## Values of band gaps for crystals of space group P6_3

The band gaps shown here for 6 crystals of space group P6_3 come from LDA calculations run in SIESTA 5.4.2. The crystal structures were relaxed with PBE before these calculations. The mean atomic mass is taken from the formula rather than from the calculations.

```
crystal   mean atomic mass (u)  band gap (eV)
NaInGeS4                  48.4            0.8
AlTlSiO4                  46.2            4.1
CsAlSiO4                  36.0            4.5
RbAlSiO4                  29.2            4.3
KAlSiO4                   22.6            4.3
NaAlSiO4                  20.3            3.9
```

There is no clear connection between the mean atomic mass and the band gap for these crystals. The band gap ranges from 0.8 eV for NaInGeS4 up to 4.5 eV for CsAlSiO4.

As usual with LDA, the calculated band gaps are likely smaller than measured ones. Not all of these crystals are necessarily possible to make. Calculations of this kind can't tell, and some of them exist only on paper.